The following table gives calculated values of mean nearest-neighbour distance and formation energy for 14 crystals that contain niobium. All calculations used PET-OMAD-S and were run in UPET 0.3.1.

\begin{tabular}{lrrr}
\hline
crystal & structure & mean nearest-neighbour distance (Å) & formation energy (eV/atom) \\
\hline
Nb2Cd3Sb3P & R3m & 2.5287 & 0.13 \\
Ti5Nb & Cm & 2.7269 & 0.04 \\
Nb4W5 & P-3m1 & 2.7299 & -0.04 \\
NbWMo6 & Pmmm & 2.7189 & -0.04 \\
TiTa2NbGe4 & I-4m2 & 2.5795 & -0.20 \\
NbGe2 & Fddd & 2.6354 & -0.45 \\
Nb3Pt4 & I4/mmm & 2.7138 & -0.60 \\
TiNb3C4 & Pm-3m & 2.2079 & -0.73 \\
Zr2TiNbSi4 & Pm & 2.5321 & -0.89 \\
Cs2TaNbS6 & Fm-3m & 2.6265 & -1.07 \\
ZrTiNb4N6 & C2 & 2.1435 & -1.45 \\
Hf2Nb3N5 & R-3m & 2.2034 & -1.48 \\
HfTi2Nb3N6 & Pmm2 & 2.1461 & -1.58 \\
ZrNbN2 & C2/m & 2.2109 & -1.64 \\
\hline
\end{tabular}

The formation energy is highest for Nb2Cd3Sb3P and lowest for ZrNbN2, at 0.13 eV/atom and -1.64 eV/atom respectively. Crystals with a larger mean nearest-neighbour distance tend to have a higher formation energy as well. An exception: Nb3Pt4 has a larger mean nearest-neighbour distance than Nb2Cd3Sb3P (2.7138 Å and 2.5287 Å), but the formation energy of Nb3Pt4, -0.60 eV/atom, is lower than that of Nb2Cd3Sb3P, 0.13 eV/atom.